For 18 films that contain germanium, the ionisation energy and electron affinity below were calculated with WC in SIESTA. The geometries come from an earlier relaxation with another method, PBEsol.

<table>
<tr><th>crystal</th><th>crystal structure</th><th>film</th><th>ionisation energy (eV)</th><th>electron affinity (eV)</th></tr>
<tr><td>Si2Ge3Sn(11-20)</td><td>P3m1</td><td>6.1 Å, H-capped</td><td>4.66</td><td>3.13</td></tr>
<tr><td>SiGe2Sn(11-20)</td><td>P3m1</td><td>8.2 Å, H-capped</td><td>4.59</td><td>3.22</td></tr>
<tr><td>SiGe(110)</td><td>zinc blende</td><td>7.9 Å, H-capped</td><td>4.55</td><td>3.31</td></tr>
<tr><td>Si4GeSn(010)</td><td>Cm</td><td>6.0 Å, H-capped</td><td>4.76</td><td>3.34</td></tr>
<tr><td>Ge2Sn(11-20)</td><td>P3m1</td><td>8.5 Å, H-capped</td><td>4.40</td><td>3.57</td></tr>
<tr><td>ZrPtGe(110)</td><td>half-Heusler</td><td>4.3 Å</td><td>3.81</td><td>3.68</td></tr>
<tr><td>SiGeN2O(001)</td><td>P2_1</td><td>9.6 Å</td><td>6.41</td><td>3.69</td></tr>
<tr><td>Ge5Sn(010)</td><td>Imm2</td><td>12.4 Å, H-capped</td><td>4.13</td><td>3.80</td></tr>
<tr><td>Ge3Sn(110)</td><td>C2/m</td><td>11.9 Å, H-capped</td><td>4.33</td><td>3.86</td></tr>
<tr><td>GeSn2Te2Se(11-20)</td><td>P3m1</td><td>8.5 Å</td><td>4.61</td><td>4.01</td></tr>
<tr><td>SnGeSiC(11-20)</td><td>R3m</td><td>3.7 Å</td><td>4.85</td><td>4.02</td></tr>
<tr><td>SiGe2Br(001)</td><td>–</td><td>10 Å, H-capped, Br at the surface</td><td>5.11</td><td>4.44</td></tr>
<tr><td>CdGeN2(11-20)</td><td>P3m1</td><td>8.2 Å</td><td>4.97</td><td>4.86</td></tr>
<tr><td>Ge3N4(0001)</td><td>P6_3/m</td><td>7.7 Å</td><td>5.79</td><td>4.99</td></tr>
<tr><td>Al2Ga2GeO8(001)</td><td>C2/m</td><td>15.2 Å</td><td>6.76</td><td>5.40</td></tr>
<tr><td>Ge2SiN4(010)</td><td>P2_1/m</td><td>4.5 Å</td><td>5.96</td><td>5.48</td></tr>
<tr><td>SiGe2F(001)</td><td>–</td><td>10 Å, H-capped, F at the surface</td><td>6.81</td><td>6.17</td></tr>
<tr><td>TiGeO4(010)</td><td>Cmmm</td><td>9.6 Å</td><td>7.40</td><td>6.71</td></tr>
</table>

Crystals with a larger electron affinity mostly have a higher ionisation energy. Ge5Sn(010) breaks this tendency: its electron affinity is larger than that of Si2Ge3Sn(11-20) (3.80 eV against 3.13 eV), yet its ionisation energy is lower (4.13 eV against 4.66 eV). Split the table: 3 crystals contain oxygen, with a mean ionisation energy of 6.86 eV. The others average 4.89 eV. Of these, TiGeO4(010) has the highest ionisation energy (7.40 eV) and ZrPtGe(110) the lowest ionisation energy (3.81 eV). The electron affinity of ZrPtGe(110), 3.68 eV, is close to that of SiGeN2O(001), 3.69 eV. The ionisation energy is not: 3.81 eV for ZrPtGe(110), 6.41 eV for SiGeN2O(001).